# Calculated effective electron mass, formation energy, density and volume per atom of crystals that contain lithium

Using the unnamed code with r2SCAN+rVV10, we calculated the effective electron mass, formation energy, density and volume per atom of 14 crystals that contain lithium. Here are the numbers.

| crystal | structure | electron mass (mₑ) | formation energy (eV/atom) | density (g/cm³) | volume per atom (Å³) |
|---|---|---|---|---|---|
| Li2TaNbO6 | R-3 | 0.66 | -2.886 | 6.1 | 10.5 |
| Li4HfCO6 | C2 | 1.51 | -2.378 | 4.1 | 10.5 |
| Li12Ga4SO11 | Amm2 | 0.53 | -1.874 | 3.2 | 10.6 |
| Li4ZrCO6 | C2 | 1.47 | -2.368 | 2.9 | 10.7 |
| Li2Nb2ZnO7 | I4/mmm | 0.77 | -2.367 | 4.6 | 11.3 |
| Li2MgNb2O7 | I4/mmm | 0.46 | -2.650 | 4.1 | 11.4 |
| Li2TaNbO6 | C2/c | 1.54 | -2.835 | 5.4 | 11.7 |
| KNaLi6Pb2O8 | P1 | 0.46 | -1.701 | 5.1 | 11.8 |
| LiBiTeO6 | Imma | 0.37 | -1.130 | 5.3 | 15.3 |
| LiMoBiO6 | Imma | 1.00 | -1.535 | 4.8 | 15.7 |
| LiWBiO6 | Imma | 0.76 | -1.665 | 5.8 | 15.7 |
| LiAlS2 | I-42d | 0.42 | -1.529 | 2.1 | 19.6 |
| LiYS2 | I-42d | 0.79 | -1.938 | 2.6 | 25.1 |
| LiBiBr2Cl2 | Cmmm | 0.58 | -1.396 | 4.4 | 28.3 |

As a rule of thumb for this table, the larger the volume per atom, the higher the formation energy, although the trend is not strict. One exception is Li2TaNbO6 (C2/c) compared with Li12Ga4SO11: Li2TaNbO6 (C2/c) has the larger volume per atom of the two (11.7 Å³ against 10.6 Å³), yet its formation energy is lower (-2.835 eV/atom against -1.874 eV/atom). Li2TaNbO6 (R-3) and Li12Ga4SO11 have nearly the same volume per atom (10.5 Å³ and 10.6 Å³), but clearly different formation energies: -2.886 eV/atom for Li2TaNbO6 (R-3) and -1.874 eV/atom for Li12Ga4SO11.